Computed maximum shift of a host atom and gap between filled and empty levels for a set of oxygen interstitials in crystals that contain selenium

Calculations with PBEsol in VASP 6.6.1 yielded the maximum shift of a host atom and gap between filled and empty levels of 11 oxygen interstitials in crystals that contain selenium, which are listed below.

| crystal | crystal structure | defect | max. shift of a host atom (Å) | gap between filled and empty levels (eV) |
|---|---|---|---|---|
| MgHgTeSe | P3m1 | O interstitial, cell of 37 atoms | 1.0 | 0.000 |
| Pb3SeS2 | P-3m1 | O interstitial, cell of 37 atoms | 0.5 | 0.127 |
| Bi2SeO2 | I4/mmm | O interstitial, cell of 26 atoms | 0.6 | 0.303 |
| Pb2TeSe | R-3m | O interstitial, cell of 29 atoms | 0.7 | 0.328 |
| Se | P3_121 | O interstitial, cell of 28 atoms | 0.5 | 0.341 |
| Mg4Ta2Se9 | P-3c1 | O interstitial, cell of 31 atoms | 1.6 | 0.588 |
| CdPbSeS | R3m | O interstitial, cell of 29 atoms | 0.6 | 0.657 |
| Zn2CdSeS2 | P3m1 | O interstitial, cell of 25 atoms | 0.6 | 0.749 |
| Be4CdSe2S3 | R3m | O interstitial, cell of 31 atoms | 0.4 | 1.439 |
| Mg3Zn5Se4S4 | Pm | O interstitial, cell of 33 atoms | 0.6 | 1.587 |
| MgSe | rock salt | O interstitial, cell of 33 atoms | 0.8 | 1.791 |

In the present data, the maximum shift of a host atom gives no reliable indication of the gap between filled and empty levels. Of all entries, the O interstitial in Mg4Ta2Se9 shows the largest maximum shift of a host atom, 1.6 Å, and the O interstitial in Be4CdSe2S3 the smallest, 0.4 Å.